Calculated volume per atom and lattice parameter c for crystals of space group P-3m1

We calculated volume per atom and lattice parameter c for 6 crystals of space group P-3m1. The method was RPBE, and the program was Quantum ESPRESSO.

| crystal | volume per atom (Å³) | c (Å) |
|---|---|---|
| SiGe | 22.6 | 6.578 |
| La2O3 | 17.1 | 6.287 |
| Bi2O3 | 16.2 | 6.109 |
| Sb2O3 | 14.9 | 5.816 |
| Al3RhRu2 | 13.7 | 5.224 |
| Al3Ni2Rh | 13.0 | 5.137 |

Ranking by the lattice parameter c reproduces the ranking by the volume per atom exactly. For the volume per atom, Al3Ni2Rh marks the low end of the table and SiGe the high end.